**Crystals of space group P31m that contain nitrogen: density, transverse speed of sound, estimated Vickers hardness and lattice parameter a**

For 17 crystals of space group P31m that contain nitrogen, the table gives the density, transverse speed of sound, estimated Vickers hardness and lattice parameter a as PBEsol calculations in the unnamed plane-wave code yield them.

| crystal | density (g/cm³) | transverse speed of sound (km/s) | estimated Vickers hardness (GPa) | a (Å) |
|---|---|---|---|---|
| B6PN5 | 3.388 | 9.427 | 45 | 4.614 |
| B6AsN5 | 4.148 | 8.248 | 43 | 4.664 |
| B6P5N | 3.086 | 7.576 | 27 | 5.333 |
| Al5GaN6 | 3.763 | 5.570 | 18 | 5.410 |
| AlGa5N6 | 5.669 | 4.381 | 16 | 5.490 |
| Al2Ga3InN6 | 5.494 | 4.259 | 15 | 5.569 |
| AlGa3In2N6 | 6.101 | 3.741 | 13 | 5.692 |
| Ga6PN5 | 5.711 | 3.987 | 14 | 5.701 |
| Ga6AsN5 | 6.073 | 3.775 | 13 | 5.742 |
| Al2GaIn3N6 | 5.852 | 3.554 | 11 | 5.754 |
| AlGa2In3N6 | 6.227 | 3.413 | 11 | 5.781 |
| AlIn5N6 | 6.538 | 3.084 | 9 | 5.994 |
| GaIn5N6 | 6.845 | 2.958 | 9 | 6.023 |
| In6AsN5 | 6.748 | 2.590 | 7 | 6.329 |
| Ga6P5N | 4.429 | 3.580 | 9 | 6.444 |
| Ga6As5N | 5.507 | 2.894 | 7 | 6.665 |
| In6As5N | 5.842 | 2.161 | 4 | 7.202 |

At the top of the range in density stands GaIn5N6 with 6.845 g/cm³. At the bottom stands B6P5N with 3.086 g/cm³. The table shows a tendency for the density to decrease as the transverse speed of sound increases. One exception involves AlGa3In2N6 and Ga6As5N. Although AlGa3In2N6 has the higher transverse speed of sound, with 3.741 km/s against 2.894 km/s, its density of 6.101 g/cm³ is higher than that of Ga6As5N, 5.507 g/cm³. Averaged over the 3 crystals that contain boron, the density comes to 3.541 g/cm³, compared with 5.771 g/cm³ for the rest.